We calculate the minimum direct gaps of 15 crystals that contain aluminium with G0W0@PBE, using VASP, and collect the results in the table below. A separate PBE relaxation fixed the crystal structures before this step. The formula alone fixes the mean atomic mass, so this column does not come from the calculations.

```
crystal     structure  minimum direct gap (eV)  mean atomic mass (u)
Al2GaInSb4      P-4m2                    0.841                  90.7
AlGaSbP           R3m                    0.952                  62.4
ScAlBi2O6          R3                    3.924                  58.6
Al2SbP          P-4m2                    1.238                  51.7
Al3SbAsP         Imm2                    1.863                  51.4
Al2GaAs2P       I-4m2                    2.075                  50.8
Al2GaInP4       P-4m2                    2.303                  45.3
ScAlGaInS6         R3                    2.635                  44.9
YAl2BN4          P3m1                    2.996                  26.2
GaAl3N4          P3m1                    4.627                  25.8
Al5GaN6            R3                    5.141                  24.1
VAlO4            Cmmm                    1.377                  23.7
Al2O3             R-3                    8.344                  20.4
AlB3N4           P3m1                    6.596                  14.4
AlH3             R-3c                    4.340                   7.5
```

In general, a larger minimum direct gap goes with a lower mean atomic mass in this table. The tendency breaks for ScAlBi2O6 and VAlO4. With 3.924 eV against 1.377 eV, the minimum direct gap of ScAlBi2O6 is larger, yet its mean atomic mass (58.6 u) is higher than that of VAlO4 (23.7 u). Averaged over the 4 crystals that contain antimony, the minimum direct gap comes to 1.224 eV. The other crystals give a mean of 4.033 eV.